This table gathers calculated minimum optical phonon frequency and density for 14 crystals of space group P-3m1. The calculations were done in UPET with PET-MAD-S 1.6.

| crystal | min. optical phonon at Γ (cm⁻¹) | density (g/cm³) |
|---|---|---|
| ZrMoN2 | 159.7 | 7.931 |
| Zr2MoN3 | 126.1 | 7.742 |
| Ti3WN4 | 124.1 | 8.068 |
| CuRh | 86.6 | 10.701 |
| NaLiNb2O4 | 71.6 | 5.666 |
| Mg3Bi2 | 57.9 | 5.832 |
| CaPb2Sb2 | 44.1 | 6.819 |
| LiCu3Sn2 | 42.6 | 6.711 |
| CuAg2Br3 | 18.5 | 6.421 |
| Na2CuBr3 | -28.1 | 4.115 |
| WMo2Se9 | -61.4 | 5.136 |
| In2AuCl3 | -78.0 | 5.288 |
| Zr4Mo2NO | -83.5 | 7.559 |
| Ge3TeS2 | -138.7 | 5.127 |

The density spans from 4.115 g/cm³ for Na2CuBr3 to 10.701 g/cm³ for CuRh. As a rule of thumb for this table, the density is higher in crystals whose minimum optical phonon frequency is higher. NaLiNb2O4 and Zr4Mo2NO go against this. Although NaLiNb2O4 has the higher minimum optical phonon frequency of the two, 71.6 cm⁻¹ against -83.5 cm⁻¹, its density is lower, 5.666 g/cm³ against 7.559 g/cm³. If we split the table, the 4 crystals that contain nitrogen come to a mean density of 7.825 g/cm³, compared with 6.182 g/cm³ for the others. When a phonon frequency in this table has a minus sign, it is an imaginary frequency. That is a sign that the structure, as given, is not stable.